Here 12 crystals that contain sulfur are listed with minimum direct gaps. These values were calculated in GPAW 26.7.0 with HSE06@PBE. These calculations start from structures relaxed with PBE+D3(BJ). The column of mean atomic mass needs no calculation. The formula fixes it.

```
crystal      structure  mean atomic mass (u)  minimum direct gap (eV)
SI2O6             C2/c                    42                     3.11
Al8Se7S           P3m1                    50                     2.93
ZrPbS2F2          P4mm                    67                     2.83
ZrS2            P6_3mc                    52                     2.61
ZrHfSnS6          P3m1                    65                     2.55
InSbS3            C2/m                    67                     1.94
Bi2S3             Pnma                   103                     1.84
WMo3S8              Pm                    61                     1.72
ReSeS              P-1                    99                     1.72
Ga6In2Se5S3       P3m1                    71                     1.48
Sn2Se3S          P-3m1                    84                     1.46
ZrHf3Se4S4        P3m1                    89                     1.44
```

Of the crystals in the table, SI2O6 has the largest minimum direct gap, at 3.11 eV. The smallest minimum direct gap belongs to ZrHf3Se4S4, at 1.44 eV. In most pairs of crystals, the one with the larger minimum direct gap has the lower mean atomic mass. One exception is Bi2S3. Its minimum direct gap of 1.84 eV exceeds the 1.48 eV of Ga6In2Se5S3. Its mean atomic mass, 103 u, is nevertheless higher than the 71 u of Ga6In2Se5S3. Crystals that contain selenium number 5. Their minimum direct gap averages 1.81 eV. The rest average 2.37 eV.

Not every crystal listed here is known to be makeable. Some exist only as calculated structures.